### Computed bulk modulus, formation energy, shear modulus and transverse speed of sound of crystals of space group Fmm2

The values in this table are bulk modulus, formation energy, shear modulus and transverse speed of sound for 16 crystals of space group Fmm2, calculated in UPET at the PET-OMAD-S level.

| crystal | bulk modulus (GPa) | formation energy (eV/atom) | shear modulus (GPa) | transverse speed of sound (km/s) |
|---|---|---|---|---|
| NbWMo5 | 247 | -0.02 | 89 | 2.79 |
| NbWMoSi6 | 191 | -0.53 | 145 | 4.45 |
| ZrHf3Ga2 | 109 | -0.46 | 56 | 2.26 |
| Si3Ge | 76 | 0.11 | 33 | 3.33 |
| Si3Sn | 66 | 0.19 | 30 | 2.94 |
| Al2In2SbAs3 | 56 | -0.24 | 28 | 2.38 |
| Al8Sb7As | 53 | -0.15 | 30 | 2.66 |
| Ge3Sn | 51 | 0.12 | 20 | 1.98 |
| Mg2Hg2Te3Se | 39 | -0.52 | 11 | 1.35 |
| Pb8Te7Se | 39 | -0.35 | 14 | 1.32 |
| Zn4Cd2Hg2P4BrCl3 | 37 | -0.41 | 14 | 1.69 |
| Li3PSe2S2 | 31 | -0.84 | 9 | 1.85 |
| Cs2Ag2Br3Cl3 | 19 | -1.10 | 10 | 1.43 |
| Cs2Cu2Br3Cl3 | 16 | -1.14 | 9 | 1.43 |
| Cs2Au2Br3Cl3 | 15 | -1.05 | 7 | 1.10 |
| Cs2TeBr3Cl3 | 11 | -1.30 | 6 | 1.18 |

If you compare bulk moduli and formation energies, the crystals with the higher bulk moduli mostly also have the higher formation energies. The trend does not hold everywhere. NbWMoSi6 has a higher bulk modulus than Ge3Sn (191 GPa vs. 51 GPa), and still its formation energy (-0.53 eV/atom) is lower than that of Ge3Sn (0.12 eV/atom).

The 4 crystals that contain caesium have a mean formation energy of -1.15 eV/atom, while the rest average -0.26 eV/atom. Si3Sn has the highest formation energy, at 0.19 eV/atom, while Cs2TeBr3Cl3 has the lowest, at -1.30 eV/atom. The series Cs2Cu2Br3Cl3 -1.14 eV/atom, Cs2Ag2Br3Cl3 -1.10 eV/atom, Cs2Au2Br3Cl3 -1.05 eV/atom changes one element down a group, and the formation energy increases each time.